# Crystals that contain indium, band gaps

Values for band gaps of 10 crystals that contain indium come from PBEsol calculations run in GPAW 26.7.0. Relaxation was done separately, with PBE. Only the mean atomic mass is not a calculated value. It follows from the formula.

| crystal | structure | mean atomic mass (u) | band gap (eV) |
|---|---|---|---|
| GaInBi2 | P3m1 | 150.63 | 0.000 |
| In2SbP | P3m1 | 95.59 | 0.000 |
| InAs | rock salt | 94.87 | 0.000 |
| In2Fe3 | R-3m | 79.43 | 0.000 |
| Zn3In | Pmm2 | 77.74 | 0.000 |
| GaIn3AsP3 | Ima2 | 72.75 | 0.199 |
| YGaIn2O6 | R3 | 48.43 | 1.929 |
| Al2GaInP4 | Pm | 45.30 | 1.212 |
| Al2Ga3InN6 | P-4m2 | 38.50 | 1.375 |
| LiMg6InO8 | P4/mmm | 24.72 | 2.186 |

The mean atomic mass and the band gap tend to move in opposite directions: higher mean atomic mass, smaller band gap. YGaIn2O6 breaks the pattern relative to Al2GaInP4, with a higher mean atomic mass (48.43 u vs 45.30 u) but a larger band gap (1.929 eV vs 1.212 eV).